The table below gives the minimum optical phonon frequency, density and minimum direct gap of 6 crystals that contain lead. All values come from PBEsol calculations carried out in VASP 6.6.1.

```
crystal,min. optical phonon at Γ (cm⁻¹),density (g/cm³),minimum direct gap (eV)
PbCO3 (Pnma),28.85,6.67,3.334
Ca2ZrPbO6 (Fm-3m),-239.35,5.54,2.879
CaSnPbCl6 (P312),12.62,3.65,2.809
NbRhPb (half-Heusler),162.43,11.18,1.015
CdPbTeS (R3m),64.04,7.61,0.892
MgFePbH6 (F-43m),-176.79,5.95,0.572
```

Crystals with a higher minimum optical phonon frequency mostly have a higher density as well. Compare CaSnPbCl6 with Ca2ZrPbO6. The minimum optical phonon frequency of CaSnPbCl6 is higher (12.62 cm⁻¹ against -239.35 cm⁻¹), while its density is lower (3.65 g/cm³ against 5.54 g/cm³). The density spans a range from 3.65 g/cm³ for CaSnPbCl6 to 11.18 g/cm³ for NbRhPb.

Whenever a phonon frequency in the table is negative, it represents an imaginary frequency, and the structure in question is not stable in this form.